Table: maximum shift of a host atom, defect formation energy and outward shift of the neighbours of point defects in crystals that contain cadmium

Here are maximum shift of a host atom, defect formation energy and outward shift of the neighbours for 7 point defects in crystals that contain cadmium. None of these are measured. They were calculated with PBE+D3(BJ) in CP2K 2026.2.

| crystal | crystal structure | defect | max. shift of a host atom (Å) | defect formation energy (eV) | mean outward shift of neighbours (Å) |
|---|---|---|---|---|---|
| ZnCdSe2 | R3m | Se vacancy (next to 3 Cd and 1 Zn), +2% biaxial strain in the (0001) plane, cell of 27 atoms | 0.673 | 2.19 | −0.37 |
| ZnCd2HgTe4 | I-4 | Hg-on-Cd antisite (site 1 of 2), cell of 40 atoms | 0.018 | 0.56 | 0.02 |
| Li2CdAu | Heusler | Cd-on-Au antisite, cell of 32 atoms | 0.057 | 0.97 | 0.06 |
| Li2CdSiO4 | C2/m | O vacancy (5-fold site), −2.4% biaxial strain in the (001) plane, cell of 23 atoms | 0.792 | 5.34 | 0.07 |
| In2CdO4 | spinel | Cd vacancy, cell of 27 atoms | 0.115 | 5.84 | 0.10 |
| Mg2ZnCdO4 | P4/mmm | Cd-on-Mg antisite, cell of 32 atoms | 0.130 | 3.15 | 0.12 |
| ZnCd3S4 | Cm | Cd-on-Zn antisite, cell of 32 atoms | 0.180 | 0.26 | 0.17 |

There is no clear link between outward shift of the neighbours and maximum shift of a host atom in these data. The largest outward shift of the neighbours in the table belongs to the Cd-on-Zn antisite in ZnCd3S4. The smallest belongs to the Se vacancy in ZnCdSe2. The defect energies assume neutral defects. The reference for exchanged atoms is the pure elements.